### Effective hole mass and minimum direct gap of crystals of space group Cm

For 11 crystals of space group Cm, we compute the effective hole mass and minimum direct gap with PBE, using GPAW with local orbitals, and collect the results in the table below. Unlike the other columns, the mean atomic mass is not a calculated result but follows from the formula.

| crystal | hole mass (mₑ) | mean atomic mass (u) | minimum direct gap (eV) |
|---|---|---|---|
| BeCdSeS | 0.49 | 58 | 1.619 |
| ZnCdSeS | 0.30 | 72 | 0.996 |
| Zn5Cd5Se8S2 | 0.25 | 79 | 0.654 |
| Zn5Te3Se2 | 0.19 | 87 | 0.906 |
| Be3Cd5Te8 | 0.25 | 101 | 1.072 |
| CdPbSeS | 0.70 | 108 | 1.571 |
| Cd5Te3Se2 | 0.13 | 110 | 0.424 |
| Zn3Cd5Te8 | 0.16 | 111 | 0.686 |
| In2Sb2Te5Se | 0.42 | 119 | 0.530 |
| Cd3Pb2TeSe4 | 0.40 | 120 | 1.161 |
| Cd5Pb3Te8 | 0.67 | 138 | 1.205 |

Of all the crystals here, CdPbSeS shows the largest effective hole mass, at 0.70 mₑ, while Cd5Te3Se2 shows the smallest effective hole mass, at 0.13 mₑ. Most crystals follow one pattern here: the larger the effective hole mass, the larger the minimum direct gap. The trend breaks for In2Sb2Te5Se and Be3Cd5Te8. Although the effective hole mass of In2Sb2Te5Se is larger (0.42 mₑ, compared with 0.25 mₑ for Be3Cd5Te8), the minimum direct gap of In2Sb2Te5Se is smaller (0.530 eV, compared with 1.072 eV). The 3 crystals that contain lead have a mean effective hole mass of 0.59 mₑ, while the others average 0.27 mₑ.